Calculations with r2SCAN, carried out in the unnamed code, yielded the mean nearest-neighbour distance and density of the 8 crystals of space group I4/mcm shown in the table. The mean atomic mass is not a result of the calculations but follows from the chemical formula.

| crystal | mean nearest-neighbour distance (Å) | mean atomic mass (u) | density (g/cm³) |
|---|---|---|---|
| TlSe | 2.897 | 141.68 | 8.0 |
| ZnPbTe2 | 2.881 | 131.94 | 7.7 |
| Ta2C | 2.405 | 124.64 | 16.0 |
| Mg2Pt | 2.707 | 81.23 | 7.2 |
| Al5Pt | 2.601 | 55.00 | 5.4 |
| Al5Pd | 2.601 | 40.22 | 4.0 |
| Al5Ni | 2.517 | 32.27 | 3.5 |
| KN3 | 1.724 | 20.28 | 1.2 |

The largest mean nearest-neighbour distance in the table is found for TlSe (2.897 Å), the smallest for KN3 (1.724 Å). Crystals with a larger mean nearest-neighbour distance tend to have a higher mean atomic mass as well. One departure is seen for Al5Pd, whose mean nearest-neighbour distance of 2.601 Å is larger than the 2.405 Å of Ta2C, while its mean atomic mass of 40.22 u is lower than the 124.64 u of Ta2C.